The values of longitudinal speed of sound and transverse speed of sound shown here for 13 crystals of space group Cm were obtained from calculations with PET-MAD-S 1.6, run in UPET.

| crystal | longitudinal speed of sound (km/s) | transverse speed of sound (km/s) |
|---|---|---|
| Al2PN | 9.136 | 5.14 |
| TaNbAsN | 6.142 | 3.64 |
| Si4Ge4PbC | 5.348 | 3.06 |
| ZrWN | 5.756 | 3.05 |
| AlGaSbAs | 4.689 | 2.70 |
| Ga2In3As2P3 | 4.739 | 2.66 |
| AlGa3Sb2N2 | 4.895 | 2.61 |
| Mg2ZnCdS4 | 5.274 | 2.55 |
| BaMgCl2F2 | 4.150 | 2.00 |
| In6Sb5As | 3.609 | 1.94 |
| Cs2LiGaHF5 | 3.125 | 1.67 |
| Cd10TeSe8S | 3.510 | 1.66 |
| Ge2Pb3C | 3.168 | 1.63 |

In longitudinal speed of sound, the table spans from Cs2LiGaHF5, at 3.125 km/s, up to Al2PN, at 9.136 km/s. As a rule, though not without exceptions, the longitudinal speed of sound is higher for crystals whose transverse speed of sound is higher. A departure from this pattern is seen for AlGaSbAs and Mg2ZnCdS4. Their transverse speeds of sound are 2.70 km/s and 2.55 km/s, so AlGaSbAs has the higher transverse speed of sound, but the longitudinal speeds of sound are 4.689 km/s and 5.274 km/s, so the longitudinal speed of sound of AlGaSbAs is lower. Averaged over the 4 crystals that contain nitrogen, the longitudinal speed of sound is 6.482 km/s, while the remaining crystals average 4.179 km/s. The calculations describe the crystals as given, but they cannot show whether each one can be made, and some have so far existed only on paper.